I used the unnamed code with r2SCAN to calculate the ionisation energy and electron affinity for 7 films with (010) faces that contain sulfur. The table gives the values I obtained. The crystal structures used here had already been relaxed with PBEsol.

```
crystal          crystal structure    film  ionisation energy (eV)  electron affinity (eV)
Ti3SeS2(010)                    Cm   6.5 Å                    3.79                   3.687
PdSeS(010)                  Pca2_1  11.4 Å                    4.56                   4.440
Pt2TeSe2S(010)                  Cm   3.8 Å                    4.94                   4.193
GeSn4Te2S3(010)                R3m   4.2 Å                    4.95                   3.627
Zn5TeSe2S2(010)               Imm2   8.0 Å                    5.43                   3.418
Zn2SeS(010)                     Cm   9.7 Å                    6.10                   3.435
Mg5Se2S3(010)                   Cm   6.1 Å                    6.20                   2.801
```

The ionisation energy and the electron affinity mostly move in opposite directions: when the ionisation energy is higher, the electron affinity is usually smaller. An example that breaks the pattern is PdSeS(010) compared with Ti3SeS2(010). Its ionisation energy (4.56 eV) is higher than that of Ti3SeS2(010) (3.79 eV), and still its electron affinity (4.440 eV) is larger than the 3.687 eV of Ti3SeS2(010). The ionisation energy ranges from 3.79 eV for Ti3SeS2(010) to 6.20 eV for Mg5Se2S3(010).